**Data brief: density of states near the Fermi level, mean nearest-neighbour distance and energy above the bulk of single layers**

The table lists density of states near the Fermi level, mean nearest-neighbour distance and energy above the bulk for 13 single layers. All values were calculated with PBE+D3(BJ) in GPAW 26.7.0.

| crystal | DOS within 0.2 eV of the Fermi level (states/eV per atom) | mean nearest-neighbour distance (Å) | energy above the bulk (J/m²) |
|---|---|---|---|
| Hf4Te4SeS3 | 0.18 | 2.664 | 0.4 |
| Hf3Te2Se3S | 0.16 | 2.662 | 0.4 |
| Nb2WMoS8 | 0.47 | 2.422 | 0.6 |
| TaAsCl | 0.48 | 2.594 | 0.5 |
| VSnS4 | 0.45 | 2.419 | 0.4 |
| B2TeS2 | 0.33 | 2.050 | 0.4 |
| YCl | 1.59 | 2.762 | 0.2 |
| NbWO4 | 0.34 | 2.036 | 0.5 |
| NbSbTe4 | 0.55 | 2.875 | 0.5 |
| W4Te7Se | 0.20 | 2.716 | 0.6 |
| SrZrTe6 | 0.36 | 3.070 | 0.5 |
| NbSeO | 1.22 | 2.261 | 0.5 |
| TiSe2 | 0.30 | 2.549 | 0.6 |

Knowing the density of states near the Fermi level of a crystal here says little about its energy above the bulk. At the top of the density of states near the Fermi level range is YCl, with 1.59 states/eV per atom. At the bottom is Hf3Te2Se3S, with 0.16 states/eV per atom. Mean density of states near the Fermi level: 0.30 states/eV per atom for the 6 crystals that contain tellurium, 0.69 states/eV per atom for all others.